## Exercise: comparing Young's modulus, Grüneisen parameter, density and lattice parameter a across crystals of space group Im-3m

We start from a table of 7 crystals of space group Im-3m. The columns give the Young's modulus, Grüneisen parameter, density and lattice parameter a, which were obtained from PET-OMAD-S calculations run in UPET 0.3.1.

<table>
<tr><th>crystal</th><th>Young's modulus (GPa)</th><th>Grüneisen parameter at 300 K</th><th>density (g/cm³)</th><th>a (Å)</th></tr>
<tr><td>Sc3TiRu4</td><td>155</td><td>1.7</td><td>7.95</td><td>6.2595</td></tr>
<tr><td>Ti4FeRe3</td><td>203</td><td>1.6</td><td>11.79</td><td>6.1005</td></tr>
<tr><td>Al4NiOs3</td><td>283</td><td>1.8</td><td>11.71</td><td>5.9352</td></tr>
<tr><td>Sc4Cu3Ru</td><td>119</td><td>1.6</td><td>6.00</td><td>6.3912</td></tr>
<tr><td>Mg3CdAg4</td><td>66</td><td>2.3</td><td>7.21</td><td>6.5742</td></tr>
<tr><td>Al4Ni3Os</td><td>221</td><td>1.9</td><td>8.04</td><td>5.8076</td></tr>
<tr><td>Al4Rh3Ir</td><td>265</td><td>1.9</td><td>9.60</td><td>5.9500</td></tr>
</table>

In this set of crystals, knowing the density tells us little about the Grüneisen parameter.